**Table of minimum direct gap and ionisation energy for films that contain silicon**

Listed are 17 films that contain silicon with their minimum direct gap and ionisation energy, as calculated in VASP with HSEsol. These calculations used structures relaxed previously with PBE.

\begin{tabular}{lrrrr}
\hline
crystal & crystal structure & film & minimum direct gap (eV) & ionisation energy (eV) \\
\hline
SiGeSn(010) & Cm & 4.2 Å, H-capped & 2.66 & 5.462 \\
Si5S2O8(001) & – & 9 Å, S at the surface & 4.10 & 7.926 \\
Si2Ge(11-20) & P3m1 & 5.9 Å, H-capped & 2.14 & 5.260 \\
Si3N4(0001) & P6\_3/m & 5.9 Å & 3.54 & 7.048 \\
Si5Ge(11-20) & P3m1 & 3.9 Å, H-capped & 2.79 & 5.563 \\
TiSiO4(010) & Pmn2\_1 & 9.0 Å & 4.76 & 8.845 \\
SiGe(001) & Pnma & 3.4 Å, H-capped & 2.12 & 5.303 \\
SiGeO4(010) & Cmmm & 6.2 Å & 3.97 & 9.321 \\
SiC(10-10) & wurtzite & 5.4 Å, H-capped & 4.49 & 5.730 \\
Si5Te2O8(001) & – & 9 Å, Te at the surface & 2.52 & 6.312 \\
TiPtSi(110) & half-Heusler & 8.3 Å & 0.54 & 4.518 \\
Si3SnC4(11-20) & R3m & 6.4 Å & 1.44 & 5.781 \\
Cd2Si2BiAs3(11-20) & – & 8 Å, Bi at the surface & 0.91 & 4.813 \\
Si5Se2O8(001) & – & 9 Å, Se at the surface & 3.54 & 7.239 \\
SiO2(0001) & P3\_221 & 9.2 Å & 5.23 & 9.681 \\
Li4SiGeS6(010) & Cm & 11.8 Å & 3.57 & 6.748 \\
Si2Ge3Sn(100) & I-4m2 & 4.1 Å, H-capped & 2.10 & 5.180 \\
\hline
\end{tabular}

At the top of the range in minimum direct gap stood SiO2(0001) with 5.23 eV, and at the bottom TiPtSi(110) with 0.54 eV. Where the ionisation energy was higher, the minimum direct gap was mostly larger too. Against this tendency, Si5Se2O8(001) had a higher ionisation energy than SiC(10-10) (7.239 eV and 5.730 eV) but a smaller minimum direct gap (3.54 eV and 4.49 eV). The tendency also failed for Si3SnC4(11-20) compared with SiGeSn(010): the ionisation energy was 5.781 eV for Si3SnC4(11-20) and 5.462 eV for SiGeSn(010), so Si3SnC4(11-20) had the higher ionisation energy, but the minimum direct gap of Si3SnC4(11-20) (1.44 eV) was smaller than that of SiGeSn(010) (2.66 eV). Averaged over the 6 crystals that contain oxygen, the minimum direct gap was 4.02 eV. For the rest it was 2.39 eV. Although SiC(10-10) and Si3SnC4(11-20) were close in ionisation energy (5.730 eV, 5.781 eV), their minimum direct gap was not: 4.49 eV for SiC(10-10), 1.44 eV for Si3SnC4(11-20).